### Crystals of space group Fm-3m that contain oxygen, with formation energy and lattice parameter a

We calculated the formation energy and lattice parameter a of 11 crystals of space group Fm-3m that contain oxygen with SevenNet-0, using SevenNet. The table collects the results. Mean atomic mass is given for reference. It is determined by the formula, not computed.

| crystal | formation energy (eV/atom) | a (Å) | mean atomic mass (u) |
|---|---|---|---|
| In6IrSn2O8 | −1.2777 | 10.428 | 73 |
| LaTaPb2O6 | −2.2240 | 8.698 | 83 |
| Ba2NaReO6 | −2.3203 | 8.418 | 58 |
| HfSnPb2O6 | −2.0090 | 8.270 | 81 |
| TaInSn2O6 | −1.7389 | 8.250 | 63 |
| ZrTiSn2O6 | −2.2543 | 8.138 | 47 |
| Ca2TiPbO6 | −2.2932 | 8.120 | 43 |
| K2NbSbO6 | −2.0293 | 8.087 | 39 |
| SrCaTi2O6 | −3.1522 | 7.833 | 32 |
| Ca2TiRuO6 | −2.4237 | 7.818 | 33 |
| NaLaTi2O6 | −3.0446 | 7.804 | 35 |

The formation energy ranges from −3.1522 eV/atom for SrCaTi2O6 up to −1.2777 eV/atom for In6IrSn2O8. Crystals with a higher mean atomic mass mostly have a higher formation energy too. TaInSn2O6 and LaTaPb2O6 are one counterexample. The mean atomic mass of LaTaPb2O6 (83 u) is higher than that of TaInSn2O6 (63 u), but the formation energy of LaTaPb2O6 (−2.2240 eV/atom) is lower than that of TaInSn2O6 (−1.7389 eV/atom). Mean formation energy: −2.6336 eV/atom for the 5 crystals that contain titanium, −1.9332 eV/atom for all others.